None of the values in this table are measured. The densities of states near the Fermi level of these 7 crystals of space group Pmn2_1 come from r2SCAN calculations carried out in Quantum ESPRESSO 7.5. The crystal structures were relaxed beforehand with a different method, PBEsol. Unlike the other columns, the mean atomic mass needs no calculation, since the formula alone fixes it.

```json
[
  {"crystal": "VMnP2", "DOS within 0.2 eV of the Fermi level (states/eV per atom)": 0.66, "mean atomic mass (u)": 42.0},
  {"crystal": "CoAgSi2", "DOS within 0.2 eV of the Fermi level (states/eV per atom)": 0.37, "mean atomic mass (u)": 55.7},
  {"crystal": "MnCoB2", "DOS within 0.2 eV of the Fermi level (states/eV per atom)": 0.34, "mean atomic mass (u)": 33.9},
  {"crystal": "CoNiSi2", "DOS within 0.2 eV of the Fermi level (states/eV per atom)": 0.31, "mean atomic mass (u)": 43.4},
  {"crystal": "HfNiSi2", "DOS within 0.2 eV of the Fermi level (states/eV per atom)": 0.28, "mean atomic mass (u)": 73.3},
  {"crystal": "NiPdSi2", "DOS within 0.2 eV of the Fermi level (states/eV per atom)": 0.28, "mean atomic mass (u)": 55.3},
  {"crystal": "NiPtSi2", "DOS within 0.2 eV of the Fermi level (states/eV per atom)": 0.26, "mean atomic mass (u)": 77.5}
]
```

Of all the crystals listed, VMnP2 has the highest density of states near the Fermi level (0.66 states/eV per atom) and NiPtSi2 the lowest (0.26 states/eV per atom). A higher mean atomic mass usually goes with a lower density of states near the Fermi level in this table. This is a tendency, and it has exceptions. A counterexample is CoAgSi2, which has a higher mean atomic mass than CoNiSi2 (55.7 u against 43.4 u) and still a density of states near the Fermi level that is higher (0.37 states/eV per atom against 0.31 states/eV per atom). It helps to group the crystals. Those that contain nickel, 4 in all, have a mean density of states near the Fermi level of 0.28 states/eV per atom, while the others come to 0.46 states/eV per atom.